A survey of crystals that contain copper by calculated minimum direct gap and density

Listed below are 11 crystals that contain copper, each with its minimum direct gap and density as calculated with r2SCAN+SOC in the unnamed code.

| crystal | structure | minimum direct gap (eV) | density (g/cm³) |
|---|---|---|---|
| Cs2YCuBr6 | Fm-3m | 2.8 | 4.5 |
| CuScO2 | R-3m | 2.5 | 4.6 |
| Cu2ZnSnS4 | P-42c | 0.4 | 4.6 |
| Cu2ZnSnS4 | I-42m | 0.3 | 4.6 |
| Cu2ZnSnS4 | P-42m | 0.3 | 4.6 |
| ZnCu2SiSe2S2 | C2 | 1.2 | 4.7 |
| YCuTe2 | I-42d | 1.4 | 5.1 |
| Cu2HgGeS4 | I-42m | 0.3 | 5.5 |
| InCuTe2 | I-42d | 0.2 | 5.9 |
| SrCuTeF | P4/nmm | 1.7 | 6.0 |
| HfZnCu2Se4 | I-4 | 1.6 | 6.2 |

With 6.2 g/cm³, HfZnCu2Se4 has the highest density in the table, and Cs2YCuBr6 has the lowest, at 4.5 g/cm³. Judging from this table, the density says little about the minimum direct gap. Averaged over the 3 crystals that contain tellurium, the density comes to 5.7 g/cm³, while the others average 4.9 g/cm³.